The following 11 crystals of two elements are shown with Fermi velocity and degree of spin polarisation near the Fermi level. The calculations used WC and were run in FLEUR MaX-R8.1. The structures were relaxed with PBEsol before these calculations. The mean atomic mass is fixed by the formula. It is not an output of the calculations.

```
crystal,mean Fermi velocity (×10⁵ m/s),mean atomic mass (u),degree of spin polarisation (%)
MnTe (wurtzite),1.34,91,72
Ni3Pd (Imm2),1.94,71,82
CoNi (CsCl type),2.24,59,79
CoPd (CsCl type),2.47,83,87
FeNi3 (R-3m),2.70,58,61
MnFe2 (Fmmm),3.13,56,43
FePt (CsCl type),3.24,125,81
Fe2Pd (Immm),3.27,73,67
FeCo (P2_1/m),3.30,57,62
FePd3 (R-3m),3.70,94,24
MnAu2 (I4/mmm),8.02,150,1
```

The degree of spin polarisation near the Fermi level and the Fermi velocity tend to run opposite. A higher degree of spin polarisation near the Fermi level usually comes with a lower Fermi velocity. Compare CoPd and MnTe. The degree of spin polarisation near the Fermi level is higher for CoPd (87 %) than for MnTe (72 %). The Fermi velocity is higher for CoPd (2.47 ×10⁵ m/s) than for MnTe (1.34 ×10⁵ m/s).